All values of distance to the site's neighbours and density of states near the Fermi level in the table refer to 14 point defects in crystals that contain niobium and were computed with VASP 6.6.1 at the PBEsol level.

```
crystal      crystal structure                                           defect  mean distance to neighbours (Å)  DOS within 0.4 eV of the Fermi level (states/eV per atom)
NbB2                    P6/mmm  25% C, +1.2% biaxial strain in the (0001) plane                           1.8090                                                        0.4
Nb2Si3C5                   R3m                                         16.7% Ta                           2.0515                                                        0.3
Ti3NbC2                   Imm2                                         8.33% Ta                           2.1356                                                        0.6
Nb2AlC                P6_3/mmc                        B-doped, cell of 32 atoms                           2.1992                                                        0.4
TiNbCN                    P3m1                                            25% B                           2.2333                                                        0.7
Ti3Nb3Al2C4              P-3m1                                         16.7% Hf                           2.2770                                                        0.3
TaNbC                     P2/m    25% Cl, +1% biaxial strain in the (001) plane                           2.3369                                                        0.5
TaNb3N4                   Imm2                                         16.7% Bi                           2.4155                                                        0.2
Nb2AsP                    Imm2                                           20% Se                           2.5982                                                        0.3
Ti3NbSi8                  Amm2                                         12.5% As                           2.6299                                                        0.4
Nb2CS                 P6_3/mmc                       Se-doped, cell of 32 atoms                           2.6594                                                        0.4
Nb3Ga2                  P4/mbm                       Ta-doped, cell of 30 atoms                           2.7100                                                        0.4
TaNbAl6                   C2/m                       Hg-doped, cell of 24 atoms                           2.8551                                                        0.2
NbPbO3        cubic perovskite                       Al-doped, cell of 40 atoms                           2.8824                                                        0.4
```

Comparing the density of states near the Fermi level with the distance to the site's neighbours, we find no clear trend in this table. The largest distance to the site's neighbours in the table is found for Al-doped NbPbO3, at 2.8824 Å, and the smallest for NbB2 with 25% C, at 1.8090 Å.